Calculated c-axis product of resistivity and mean free path, density, c-axis Drude plasma energy and bulk modulus for crystals of three elements

The following data cover 6 crystals of three elements. For each, the table gives the c-axis product of resistivity and mean free path, density, c-axis Drude plasma energy and bulk modulus, calculated with PBEsol in the unnamed code.

```
crystal,structure,c-axis product of resistivity and mean free path (×10⁻¹⁶ Ω m²),density (g/cm³),c-axis Drude plasma energy (eV),bulk modulus (GPa)
NiAgSn2,P-3m1,15.742,8.7,4.793,96.97
TiCuW,P4/nmm,16.827,11.4,3.610,197.52
LaAl2As2,P-3m1,17.761,5.2,4.252,67.34
TiCoCu2,P4mm,44.398,8.0,2.065,177.27
TiAl2Cu,P-6m2,61.901,4.7,1.735,118.20
MoSi2C3,P3m1,99.598,4.7,1.360,224.60
```

As a rule, crystals with a larger c-axis product of resistivity and mean free path have a lower density, though the tendency is not strict. Compare TiCuW with NiAgSn2: the c-axis product of resistivity and mean free path of TiCuW is larger (16.827 ×10⁻¹⁶ Ω m² against 15.742 ×10⁻¹⁶ Ω m²), while its density is higher (11.4 g/cm³ against 8.7 g/cm³). This runs against the tendency.